Computed maximum gap near the Fermi level and distance to the site's neighbours of point defects in crystals that contain cadmium

We calculated maximum gap near the Fermi level and distance to the site's neighbours for 10 point defects in crystals that contain cadmium. The method was PBEsol and the program was SIESTA. The results are collected in the table below.

```
crystal,crystal structure,defect,max. gap near the Fermi level (eV),mean distance to neighbours (Å)
Zn2Cd2TeSe3,P3m1,12.5% Al,0.5,2.530
CdS,zinc blende,"Br-doped, cell of 32 atoms",1.1,2.846
RbScCdN2,P-4m2,25% Ti,0.5,2.039
Mg2CdO3,Immm,6.67% F,1.4,2.340
Zn5CdTe6,Cm,10% Li,1.4,2.637
CdSnF6,R-3,"In-doped, cell of 32 atoms",3.0,2.152
Cd2SeS,P3m1,25% Cl,0.7,2.724
ZnCd2Te3,P3m1,"Hg-doped, cell of 24 atoms",0.6,2.806
ZnCdTe2,R3m,25% Mn,0.7,2.712
CdP2,Pna2_1,25% Au,1.1,2.434
```

Br-doped CdS has the largest distance to the site's neighbours in the table, 2.846 Å. At the other end, RbScCdN2 with 25% Ti has the smallest distance to the site's neighbours, 2.039 Å. The maximum gap near the Fermi level does not follow the distance to the site's neighbours in any obvious way. Neither one rises or falls with the other across the table. For the distance to the site's neighbours, a mean of 2.671 Å holds for the 4 crystals that contain tellurium, and a mean of 2.423 Å for the others.